**Calculated band gaps for crystals that contain sulfur**

For 11 crystals that contain sulfur, the band gaps given below were calculated with PBE+D3 using CP2K. A relaxation with PBE preceded these calculations and fixed the structures. The formula alone fixes the mean atomic mass, so this column is not a calculated result.

| crystal | structure | mean atomic mass (u) | band gap (eV) |
|---|---|---|---|
| Na2LiGa3Se3S3 | P31c | 49.60 | 0.95 |
| AlGaIn2S6 | Cm | 51.87 | 1.06 |
| Zn5SeS4 | R3m | 53.41 | 1.46 |
| GePbS2O2 | Cmmm | 62.66 | 0.00 |
| MgZn3Te2S2 | P3m1 | 67.47 | 0.49 |
| Cu2HgSnS4 | I-42m | 71.83 | 0.00 |
| Sn4Se5S3 | Cm | 80.49 | 0.40 |
| Cd3HgSe2S2 | Cm | 94.99 | 0.30 |
| Cd5Te2Se2S | R3m | 100.73 | 0.00 |
| Cd5Te4S | R3m | 110.45 | 0.27 |
| HgS | P6_3mc | 116.33 | 0.00 |

- Crystals with a higher mean atomic mass mostly have a smaller band gap.
- The tendency does not hold for Cd3HgSe2S2 and GePbS2O2. Although Cd3HgSe2S2 has the higher mean atomic mass, 94.99 u compared with 62.66 u, its band gap of 0.30 eV is larger than the 0.00 eV of GePbS2O2.
- Cd5Te4S and Cu2HgSnS4 form a further exception: Cd5Te4S has the higher mean atomic mass (110.45 u against 71.83 u), yet its band gap of 0.27 eV is larger than the 0.00 eV of Cu2HgSnS4.
- Of the crystals listed, 3 contain mercury. Their mean band gap is 0.10 eV, compared with 0.58 eV for the others.

With PBE+D3, calculated band gaps tend to fall below the measured values.